**Volume per atom, density and formation energy in crystals that contain indium**

Calculations with PBEsol, performed in GPAW 26.7.0, provide the volume per atom, density and formation energy of 10 crystals that contain indium, which are shown in the table. The mean atomic mass needs no calculation, since it is determined by the formula of each crystal.

```
crystal,structure,mean atomic mass (u),volume per atom (Å³),density (g/cm³),formation energy (eV/atom)
Al11In,Amm2,34,17.08,3.3,0.0505
Sc2InN3,C2/c,41,11.60,5.9,-1.2900
K4TaInCl12,R-3m,49,28.00,2.9,-1.6552
InCuAsCl,R3m,72,24.59,4.9,-0.2246
In2AsF,P4/nmm,81,21.72,6.2,-0.7887
KIn3,Fm-3m,96,27.24,5.8,-0.0272
In3AgP2Te2,P-4m2,96,28.83,5.5,-0.1990
GaIn2Te3,P-3m1,114,27.40,6.9,-0.2702
In5Au3Sn3Sb,Amm2,137,25.39,9.0,-0.1269
In3Bi,Fm-3m,138,27.29,8.4,0.0247
```

A higher density usually goes together with a higher mean atomic mass in this table. Not every pair follows this rule. With 5.9 g/cm³ against 4.9 g/cm³, Sc2InN3 has a higher density than InCuAsCl, but its mean atomic mass is lower: 41 u compared with 72 u. The atoms of InCuAsCl occupy more room than those of Sc2InN3, at 24.59 Å³ against 11.60 Å³ per atom. This is why InCuAsCl is less dense even though its atoms are heavier. Among the crystals in the table, In5Au3Sn3Sb has the highest density, at 9.0 g/cm³, and K4TaInCl12 the lowest, at 2.9 g/cm³. Although Sc2InN3 and KIn3 are almost equal in density, at 5.9 g/cm³ and 5.8 g/cm³, their mean atomic mass differs markedly: 41 u against 96 u.